**Point defects in crystals that contain hafnium, with calculated maximum shift of a host atom and defect formation energy**

This table holds calculated maximum shift of a host atom and defect formation energy for 10 point defects in crystals that contain hafnium. The method was MACE-MPA-0, and the program MACE.

| crystal | crystal structure | defect | max. shift of a host atom (Å) | defect formation energy (eV) |
|---|---|---|---|---|
| Hf2InC | P6_3/mmc | In vacancy, cell of 31 atoms | 0.02 | 2.0 |
| ZrHf3O8 | P2/m | Zr-on-Hf antisite (site 2 of 2), cell of 24 atoms | 0.03 | 0.7 |
| LiYZrHf | P3m1 | Li vacancy, cell of 35 atoms | 0.10 | 1.0 |
| Hf2S | P6_3/mmc | S interstitial, cell of 25 atoms | 0.13 | −1.4 |
| ZrHfTiGeO8 | I-4 | H interstitial, cell of 25 atoms | 0.30 | 0.2 |
| Ba2HfTiO6 | Amm2 | O vacancy (next to 1 Ti), cell of 29 atoms | 0.38 | 5.2 |
| Zr2HfSnS8 | C2/m | S vacancy (next to 1 Hf, 1 Sn and 1 Zr), cell of 23 atoms | 0.41 | 1.2 |
| Hf4BC3 | Pm-3m | Hf interstitial, cell of 33 atoms | 0.60 | 7.9 |
| Hf3NbO8 | Pmm2 | Hf interstitial, cell of 25 atoms | 0.62 | 4.5 |
| HfCdO3 | Cm | H interstitial, cell of 31 atoms | 0.70 | 0.3 |

Among these crystals the defect formation energy is highest for the Hf interstitial in Hf4BC3 (7.9 eV) and lowest for the S interstitial in Hf2S (−1.4 eV). The maximum shift of a host atom does not follow the defect formation energy in any evident way here.

Each defect is neutral. Atoms added or removed are exchanged with the pure elements, and the energies refer to this.